Computed maximum gap near the Fermi level, change in volume per atom, maximum atomic spin moment and distance to the site's neighbours across point defects in crystals that contain silicon

The table below lists the maximum gap near the Fermi level, change in volume per atom, maximum atomic spin moment and distance to the site's neighbours of 7 point defects in crystals that contain silicon. All values were calculated with PBEsol in the unnamed plane-wave code.

```
crystal     crystal structure                      defect  max. gap near the Fermi level (eV)  change in volume (%)  max. spin moment of an atom (μB)  mean distance to neighbours (Å)
MgCdSiSnO6                 R3  Au-doped, cell of 40 atoms                                0.81                 3.232                             0.434                           2.3103
SiO2                     C2/c   H-doped, cell of 36 atoms                                3.42                 1.398                             0.131                           1.7650
Si3N4                  P6_3/m  Ag-doped, cell of 42 atoms                                3.46                 2.735                             0.581                           2.0244
ZnSiO3                    R-3  Ag-doped, cell of 40 atoms                                2.63                 1.961                             0.434                           2.1247
ZnSiN2                  I-42d  Cu-doped, cell of 40 atoms                                2.44                -0.193                             0.458                           2.0210
Mg2SiO4                 P-3m1                    12.5% In                                4.15                 1.958                             0.183                           2.0363
TiSiO4                     C2   B-doped, cell of 36 atoms                                3.63                -5.136                             0.155                           1.4531
```

- Of all entries, Au-doped MgCdSiSnO6 has the largest change in volume per atom (3.232 %) and B-doped TiSiO4 has the smallest change in volume per atom (-5.136 %).
- Crystals with a larger distance to the site's neighbours tend to have a larger change in volume per atom as well, though the trend has exceptions.
- A case that breaks the pattern is Ag-doped ZnSiO3. Its distance to the site's neighbours of 2.1247 Å is larger than the 2.0244 Å of Ag-doped Si3N4, and yet its change in volume per atom, at 1.961 %, is smaller than the 2.735 % of Ag-doped Si3N4.